**Calculated electron affinity, ionisation energy and minimum direct gap of films with (010) faces**

The following table gives electron affinity, ionisation energy and minimum direct gap for each of 9 films with (010) faces, as calculated at the vdW-DF-cx level in SIESTA. Structural relaxation had been done separately, with PBE, prior to the calculations reported here.

| crystal | crystal structure | film | electron affinity (eV) | ionisation energy (eV) | minimum direct gap (eV) |
|---|---|---|---|---|---|
| Sc5InN6(010) | Cmmm | 20.5 Å | 3.5 | 3.820 | 0.336 |
| Ga2SbAs(010) | Pmc2_1 | 7.3 Å | 4.0 | 4.436 | 0.469 |
| GaIn3Sb4(010) | Cm | 6.9 Å | 4.3 | 4.561 | 0.516 |
| RbKLa2Te4(010) | C2/m | 4.7 Å | 2.4 | 4.819 | 2.390 |
| TaAlN2O(010) | Cc | 9.2 Å | 3.6 | 4.972 | 1.453 |
| Ta2O5(010) | Cmmm | 19.7 Å | 4.7 | 5.529 | 1.817 |
| Cd5Se2S3(010) | Cm | 8.5 Å | 4.2 | 5.847 | 1.670 |
| MgZn4CdO6(010) | Cm | 15.1 Å | 5.1 | 6.352 | 1.234 |
| Si2N2O(010) | Cmc2_1 | 11.1 Å | 3.7 | 6.639 | 3.051 |

There is a general tendency for the minimum direct gap to be larger in crystals whose ionisation energy is higher. An exception is found in MgZn4CdO6(010) and RbKLa2Te4(010). The ionisation energy is 6.352 eV for MgZn4CdO6(010) and 4.819 eV for RbKLa2Te4(010), so MgZn4CdO6(010) has the higher ionisation energy, while its minimum direct gap, 1.234 eV, is smaller than that of RbKLa2Te4(010), 2.390 eV.